# Change in volume per atom and distance to the site's neighbours for a set of phosphorus-doped crystals

Below are the change in volume per atom and distance to the site's neighbours of 16 phosphorus-doped crystals. All values were calculated with PET-OMAD-S, using UPET.

```
crystal  crystal structure                                                               defect  change in volume (%)  mean distance to neighbours (Å)
Hg4Te3S              I-42m                                            P-doped, cell of 32 atoms                 −0.44                           2.4502
MgPbSeS                R3m                                            P-doped, cell of 28 atoms                  0.06                           2.7086
SiGe              wurtzite                                            P-doped, cell of 48 atoms                 −0.56                           2.3430
CrB                   Cmcm                                            P-doped, cell of 24 atoms                  3.41                           1.9604
Si9Ge                  R3m                                            P-doped, cell of 30 atoms                 −0.53                           2.3363
SiGe3                  R3m                                            P-doped, cell of 28 atoms                 −0.69                           2.3698
ZrPdSn        half-Heusler                                            P-doped, cell of 24 atoms                 −1.78                           2.6147
Si5SnC6               P31m                                            P-doped, cell of 36 atoms                  3.16                           2.1946
CuInS2               I-42d                                            P-doped, cell of 32 atoms                 −1.20                           2.4233
Ca3GeO                Imma                                            P-doped, cell of 30 atoms                 −0.67                           3.3164
Si4GeC3               Amm2                                            P-doped, cell of 32 atoms                 −1.08                           2.1706
PdSbSe               P2_13                                            P-doped, cell of 24 atoms                 −1.41                           2.5025
Os2Si3                Pbcn                                            P-doped, cell of 40 atoms                 −0.14                           2.6389
ZrTaC2                R-3m                                            P-doped, cell of 28 atoms                  3.17                           2.4392
Cu2S              I4_1/amd  P-doped, +0.75% biaxial strain in the (001) plane, cell of 24 atoms                 −0.50                           2.2386
LiAsSe2               C2/m                                            P-doped, cell of 32 atoms                 −0.62                           2.3410
```

The change in volume per atom ranges from −1.78 % for P-doped ZrPdSn to 3.41 % for P-doped CrB. Between the change in volume per atom and the distance to the site's neighbours there is no clear relation in this data. The 3 crystals that contain carbon have a mean change in volume per atom of 1.75 %. The others have a mean of −0.39 %.